## Lattice parameter a, formation energy and lattice parameter b results for crystals of space group Ima2 that contain phosphorus

The following lattice parameter a, formation energy and lattice parameter b values were obtained from UPET 0.3.1 calculations with PET-OMAD-S. The set comprised 11 crystals of space group Ima2 that contain phosphorus.

```
crystal      a (Å)  formation energy (eV/atom)  b (Å)
GaInSbP      8.426                     -0.1309   8.46
TaGeP2Cl     9.819                     -0.1789   6.50
In2AsP       8.461                     -0.1955   8.46
TaPbP2Cl     9.894                     -0.3086   6.81
Ga2AsP       7.846                     -0.3502   7.85
Al2GaInAsP3  7.957                     -0.3938   7.95
GaAlP2       7.714                     -0.4825   7.72
Al2AsP       7.881                     -0.4934   7.88
SrTaP2I      9.524                     -0.7233   7.24
SrTaP2Br     9.646                     -0.8609   7.11
SrTaP2Cl     9.745                     -0.9572   6.94
```

As a rule, where the lattice parameter b was larger, the lattice parameter a was smaller. Against the tendency, In2AsP shows a larger lattice parameter b than GaAlP2 (8.46 Å vs. 7.72 Å), while its lattice parameter a is larger (8.461 Å vs. 7.714 Å). For SrTaP2Cl 9.745 Å, SrTaP2Br 9.646 Å, SrTaP2I 9.524 Å, with one element moving down its group, each step gave a lower lattice parameter a. Averaged over the 5 crystals that contain tantalum, the lattice parameter a was 9.726 Å. For the rest it was 8.047 Å. The upper end of the lattice parameter a range was 9.894 Å, for TaPbP2Cl. The lower end was 7.714 Å, for GaAlP2.